**Calculated Debye temperature, formation energy and elastic constant C44 of crystals that contain oxygen**

We have now completed SevenNet-l3i5 calculations in SevenNet 0.13.0 for 7 crystals that contain oxygen, and the table below gives the resulting Debye temperature, formation energy and elastic constant C44 for each of them.

| crystal | structure | elastic Debye temperature (K) | formation energy (eV/atom) | C44 (GPa) |
|---|---|---|---|---|
| ScAlO3 | cubic perovskite | 811.23 | -2.83 | 119.4 |
| Ba2TiTaO6 | P4/mmm | 482.89 | -3.01 | 85.7 |
| Al3InO6 | R-3 | 699.61 | -2.54 | 68.8 |
| MgIn2GeO6 | R3 | 505.41 | -1.82 | 65.5 |
| ZrSnO3 | R3m | 360.36 | -2.42 | 30.9 |
| La2ScO2 | I4/mmm | 224.69 | -2.09 | 14.0 |
| Na2BeO2 | I4/mmm | 452.47 | -1.80 | 11.9 |

The formation energy ranges from -3.01 eV/atom for Ba2TiTaO6 up to -1.80 eV/atom for Na2BeO2. In most cases, the crystals whose formation energy is higher are those whose elastic constant C44 is lower. Against this trend, ScAlO3 combines a higher formation energy than Ba2TiTaO6 (-2.83 eV/atom versus -3.01 eV/atom) with an elastic constant C44 that is higher (119.4 GPa versus 85.7 GPa). MgIn2GeO6 and Na2BeO2 have almost the same formation energy (-1.82 eV/atom and -1.80 eV/atom), yet their elastic constant C44 differs clearly, at 65.5 GPa and 11.9 GPa.